Work function, surface energy and density of states near the Fermi level across a set of films with (010) faces

Using PBE in VASP, work function, surface energy and density of states near the Fermi level were calculated for 7 films with (010) faces, and the table gives the results.

```
crystal	crystal structure	film	work function (eV)	surface energy (J/m²)	DOS within 0.2 eV of the Fermi level (states/eV per atom)
VGeO4(010)	Cmmm	9.7 Å	5.4	0.361	0.3
TiMo4(010)	Fmmm	4.5 Å	4.5	2.561	1.3
ZrHf2MoC4(010)	C2/m	6.5 Å	3.6	2.927	0.4
TaNbSi2(010)	Amm2	6.5 Å	4.0	2.067	0.5
CoAuSi2(010)	Pmn2_1	16.4 Å	4.8	1.150	0.4
VMoH(010)	Cm	6.3 Å	4.0	2.599	0.7
Pt2TeSe2S(010)	Cm	5.7 Å	5.1	0.763	0.4
```

Of the crystals in the table, ZrHf2MoC4(010) has the highest surface energy, 2.927 J/m², and VGeO4(010) the lowest surface energy, 0.361 J/m². A tendency is clear: where the work function is larger, the surface energy is mostly lower. Compare TiMo4(010) with TaNbSi2(010): TiMo4(010) has the larger work function, 4.5 eV against 4.0 eV, and still its surface energy (2.561 J/m²) is higher than that of TaNbSi2(010) (2.067 J/m²).